We now look at 9 crystals that contain aluminium. Their Young's modulus, elastic constant C12 and elastic constant C33, as given below, come from PET-MAD-S 1.6 calculations carried out in UPET. The mean atomic mass is not a calculated result. It follows directly from the chemical formula. A word of caution: such calculations say nothing about whether all of these crystals can be made, and some of them exist only on paper.

```
crystal,Young's modulus (GPa),mean atomic mass (u),C12 (GPa),C33 (GPa)
YAl3In2N6 (P3m1),313,40,152,476.54
ScAlBiN3 (P3m1),224,54,134,374.15
TiNbAl6 (P4/mmm),217,38,88,226.15
YAlGa2N4 (P-42m),183,39,138,219.61
Ti3Nb2Al11 (P4mm),169,39,91,181.52
Al2BAs2P (I-4m2),142,41,26,158.73
AlInSbN (P3m1),81,69,51,146.28
AlGa2InSb4 (P3m1),66,96,31,100.43
AlGa2Sb2N (I-4m2),65,71,59,100.29
```

Without a single exception, the order of the crystals by Young's modulus is also their order by elastic constant C33. The mean elastic constant C33 is 115.67 GPa among the 3 crystals that contain antimony and 272.78 GPa among the rest. YAl3In2N6 has the highest elastic constant C33 of the table, 476.54 GPa. At the other end is AlGa2Sb2N, with 100.29 GPa.